Computed band gap and effective electron mass for crystals of space group C2/m that contain phosphorus

We consider 9 crystals of space group C2/m that contain phosphorus. Their band gap and effective electron mass were calculated at the PBEsol level with the unnamed code and are listed in the table.

| crystal | band gap (eV) | electron mass (mₑ) |
|---|---|---|
| SrCaCd4P4 | 0.8 | 0.098 |
| RuOs3P8 | 0.7 | 0.794 |
| MgP2O6 | 5.0 | 0.467 |
| Ru3OsP8 | 0.6 | 0.712 |
| Na7Ag2P3 | 0.4 | 0.286 |
| BaSnP2O8 | 3.9 | 0.652 |
| Na2Ag7P3 | 0.7 | 0.210 |
| Ac4AsPH4Br2 | 1.3 | 0.343 |
| BaSrCd4P4 | 0.8 | 0.093 |

Sorting the crystals by band gap does not bring any clear order into their effective electron masses. The band gap ranges from 0.4 eV for Na7Ag2P3 to 5.0 eV for MgP2O6.